**Calculated values of maximum gap near the Fermi level and maximum atomic spin moment for point defects in crystals that contain tin**

The table below lists 6 point defects in crystals that contain tin together with their maximum gap near the Fermi level and maximum atomic spin moment, all of which were calculated with r2SCAN in VASP. It should be kept in mind that the geometries come from a prior relaxation with LDA.

```
crystal    crystal structure                                          defect  max. gap near the Fermi level (eV)  max. spin moment of an atom (μB)
Ba2TiSnO6              Fm-3m                    Ba vacancy, cell of 29 atoms                                3.34                               0.1
SnSiO4                  Cmmm                    Si vacancy, cell of 23 atoms                                3.08                               0.5
Mg2SiSnN4                I-4             Mg-on-Si antisite, cell of 32 atoms                                2.46                               0.3
SiGeSn2O8               Cmm2      Sn vacancy (site 1 of 2), cell of 23 atoms                                1.99                               0.5
SnO2                  rutile  6.25% N, +3% biaxial strain in the (001) plane                                1.71                               0.6
SiGeSnN4              P2_1/m                    Ge vacancy, cell of 27 atoms                                0.83                               0.7
```

The maximum gap near the Fermi level ranges from 0.83 eV for the Ge vacancy in SiGeSnN4 up to 3.34 eV for the Ba vacancy in Ba2TiSnO6, so these two crystals mark the smallest and the largest maximum gap near the Fermi level in the table. On the whole, the maximum gap near the Fermi level and the maximum atomic spin moment move in opposite directions: where the maximum gap near the Fermi level is larger, the maximum atomic spin moment is mostly smaller, with some exceptions. A counterexample is provided by the Si vacancy in SnSiO4, whose maximum gap near the Fermi level of 3.08 eV is larger than the 2.46 eV of the Mg-on-Si antisite in Mg2SiSnN4, while its maximum atomic spin moment (0.5 μB) is nevertheless larger than the 0.3 μB of the Mg-on-Si antisite in Mg2SiSnN4.